### Surface energy, maximum atomic spin moment and density of states near the Fermi level for a set of films with (110) faces that contain nickel

Below are 12 films with (110) faces that contain nickel with their surface energy, maximum atomic spin moment and density of states near the Fermi level. I computed every value in VASP at the PBE level.

| crystal | crystal structure | film | surface energy (J/m²) | max. spin moment of an atom (μB) | DOS within 0.2 eV of the Fermi level (states/eV per atom) |
|---|---|---|---|---|---|
| Ni3Pt(110) | C2/m | 8.8 Å | 2.086 | 0.805 | 1.55 |
| Fe2NiRu(110) | P4/mmm | 6.3 Å | 2.093 | 2.970 | 1.58 |
| Fe2CoNi(110) | P4/mmm | 6.2 Å | 1.950 | 2.925 | 0.96 |
| Fe2Co2NiPt(110) | P4/mmm | 4.1 Å | 1.860 | 2.989 | 0.75 |
| MnNi(110) | P4/mmm | 8.2 Å | 1.746 | 3.755 | 0.68 |
| MnFeCoNi(110) | P4mm | 4.1 Å | 1.939 | 3.619 | 0.68 |
| FeNiPtMo(110) | P4mm | 3.8 Å | 2.182 | 3.010 | 0.97 |
| Al3CoNiPt(110) | C2/m | 4.9 Å | 1.610 | 0.000 | 0.52 |
| ZnFeNiSn(110) | P4mm | 8.6 Å | 0.594 | 2.677 | 0.56 |
| ZnAl3FeNi3(110) | P4mm | 10.3 Å | 1.681 | 2.038 | 0.66 |
| MnInNi2(110) | Heusler | 4.3 Å | 1.258 | 3.749 | 0.68 |
| MnCo2Ni(110) | Pmm2 | 8.2 Å | 1.949 | 3.633 | 1.24 |

I find the highest density of states near the Fermi level for Fe2NiRu(110) (1.58 states/eV per atom) and the lowest density of states near the Fermi level for Al3CoNiPt(110) (0.52 states/eV per atom). Most crystals with a higher surface energy also come out with a higher density of states near the Fermi level. Against this tendency, the density of states near the Fermi level of FeNiPtMo(110) (0.97 states/eV per atom) is lower than that of Ni3Pt(110) (1.55 states/eV per atom), although FeNiPtMo(110) has a higher surface energy (2.182 J/m² against 2.086 J/m²). ZnAl3FeNi3(110) and MnInNi2(110) also go against the tendency. ZnAl3FeNi3(110) has the higher surface energy (1.681 J/m² against 1.258 J/m²), yet its density of states near the Fermi level of 0.66 states/eV per atom is lower than that of MnInNi2(110), which is 0.68 states/eV per atom. With surface energy values of 1.939 J/m² and 1.949 J/m², MnFeCoNi(110) and MnCo2Ni(110) are almost alike in this respect. Their density of states near the Fermi level values, 0.68 states/eV per atom and 1.24 states/eV per atom, are not.